What you see in the table are the density of states near the Fermi level, distance to the site's neighbours and change in volume per atom of 13 point defects in crystals that contain silicon, calculated with PBEsol using Quantum ESPRESSO.

```
crystal,crystal structure,defect,DOS within 0.4 eV of the Fermi level (states/eV per atom),mean distance to neighbours (Å),change in volume (%)
CoNiSi,half-Heusler,"Al-doped, cell of 24 atoms",1.147,2.38,1.3
Mo5SiB2,I4/mcm,10% Cr,0.663,2.32,-2.2
NiSi,Pnma,25% As,0.370,2.48,4.3
MgSi2B2,Pnnm,12.5% N,0.298,1.55,-4.7
CaPtSi3,I4mm,"Sc-doped, cell of 25 atoms",0.296,3.21,-1.1
CaSi2,R-3m,25% Sc,0.275,2.81,-4.9
CoNi2Si6,P-3m1,25% Fe,0.270,2.30,-0.3
WMoSi2Ge2,P4mm,25% Ga,0.249,2.67,0.1
PdPtSi2,P2_1/m,"25% Ge, −3% biaxial strain in the (010) plane",0.239,2.63,1.6
Si4GeC3,P-43m,25% Ga,0.236,2.14,2.6
WSiGe,I4mm,11.1% Ta,0.227,2.67,0.7
PtSi,Pnma,25% In,0.226,2.76,6.9
Si5C,P-6m2,3.33% B,0.141,1.67,-3.1
```

In this table there is no clear connection between the change in volume per atom and the density of states near the Fermi level. If we split the table, the 3 crystals that contain nickel average 0.596 states/eV per atom in density of states near the Fermi level, and the others average 0.285 states/eV per atom. Of all the crystals here, Al-doped CoNiSi has the highest density of states near the Fermi level, at 1.147 states/eV per atom, and Si5C with 3.33% B has the lowest, at 0.141 states/eV per atom.